The table below lists the lattice parameter c and elastic constant C12 of 15 crystals of space group P312. All values were calculated with PBEsol in VASP.

| crystal | c (Å) | C12 (GPa) |
|---|---|---|
| BaBiAsO6 | 5.73 | 97.4 |
| GaBiSO6 | 4.90 | 151.1 |
| CaSnPbCl6 | 6.06 | 28.5 |
| CdMoSiO6 | 4.79 | 163.0 |
| GaWBiO6 | 4.94 | 129.4 |
| GaBiTeO6 | 4.99 | 125.5 |
| GaBiSeO6 | 4.96 | 132.3 |
| BaNaVF6 | 5.37 | 42.6 |
| SrMnSeO6 | 5.39 | 108.9 |
| SrMnWO6 | 5.35 | 109.9 |
| BaTaSbO6 | 5.69 | 106.1 |
| CaBiAsO6 | 5.02 | 115.0 |
| LiMgAlF6 | 4.39 | 55.6 |
| SrMnSO6 | 5.32 | 121.1 |
| SrPtTeO6 | 5.37 | 115.2 |

The highest elastic constant C12 in this set belongs to CdMoSiO6 (163.0 GPa) and the lowest to CaSnPbCl6 (28.5 GPa). As a rule, where the elastic constant C12 is higher, the lattice parameter c is smaller. SrMnSO6 and LiMgAlF6 go against this tendency: SrMnSO6 has the higher elastic constant C12 (121.1 GPa against 55.6 GPa), yet its lattice parameter c is larger, 5.32 Å against 4.39 Å. A mean elastic constant C12 of 122.9 GPa is found for the 12 crystals that contain oxygen, compared with 42.2 GPa for all others.